Results for films that contain aluminium: density of states near the Fermi level and work function

This table summarises the density of states near the Fermi level and work function of 8 films that contain aluminium. Each value comes from a HISS calculation run in the unnamed code. The geometries used here were obtained from an earlier relaxation with r2SCAN.

| crystal | crystal structure | film | DOS within 0.2 eV of the Fermi level (states/eV per atom) | work function (eV) |
|---|---|---|---|---|
| AlB2(10-11) | P6/mmm | 6.1 Å | 0.2 | 4.5 |
| Zn2Al7(10-10) | P-31m | 8.5 Å | 0.3 | 3.8 |
| Nb2Al3Cu(10-10) | P6_3/mmc | 13.3 Å | 0.3 | 4.2 |
| NbAl5Ni2(100) | I4/mmm | 3.9 Å | 0.3 | 4.5 |
| TiAl5Ru6(010) | Cmmm | 12.7 Å | 0.4 | 4.8 |
| Ti5AlSb2(101) | I4/mcm | 6.9 Å | 0.5 | 3.8 |
| TiAlCu2(110) | Heusler | 4.2 Å | 0.6 | 4.2 |
| Sr2AlO4(001) | I4/mmm | 18.7 Å | 0.7 | 5.1 |

In this table, the density of states near the Fermi level and the work function show no clear relationship. The density of states near the Fermi level ranges from 0.2 states/eV per atom for AlB2(10-11) to 0.7 states/eV per atom for Sr2AlO4(001).